The following table gives the lattice parameter a and density for 11 crystals of space group C222 that contain selenium. The values are results of Stillinger-Weber calculations run in LAMMPS 22 Jul 2025. No calculation is involved in the mean atomic mass, which is fixed by the chemical formula.

| crystal | mean atomic mass (u) | a (Å) | density (g/cm³) |
|---|---|---|---|
| Zn3Te2Se | 88.39 | 5.95 | 5.55 |
| Cd6TeSeS4 | 84.11 | 5.96 | 5.23 |
| Zn6Te4SeS | 84.48 | 5.90 | 5.40 |
| ZnCdHgSe3 | 102.55 | 5.93 | 6.53 |
| Zn5Te2SeS2 | 72.52 | 5.76 | 5.03 |
| Hg6Te4SeS | 152.08 | 6.28 | 8.10 |
| Hg5TeSe2S2 | 135.26 | 6.06 | 8.05 |
| CdHg2Se3 | 125.08 | 6.07 | 7.42 |
| Zn5TeSeS3 | 62.97 | 5.63 | 4.73 |
| Cd3Te2Se | 111.90 | 4.55 | 6.14 |
| ZnCd3HgTe4Se | 119.26 | 6.31 | 6.30 |

- Among the entries, ZnCd3HgTe4Se has the largest lattice parameter a, at 6.31 Å, and Cd3Te2Se has the smallest lattice parameter a, at 4.55 Å.
- The lattice parameter a and the mean atomic mass show a broad tendency to go together. Crystals with a larger lattice parameter a mostly also have a higher mean atomic mass.
- Against this tendency, Cd6TeSeS4 has a larger lattice parameter a than Cd3Te2Se (5.96 Å and 4.55 Å) but a lower mean atomic mass (84.11 u and 111.90 u).
- Separating out the 5 crystals that contain mercury gives a mean lattice parameter a of 6.13 Å for this subset and 5.62 Å for the others.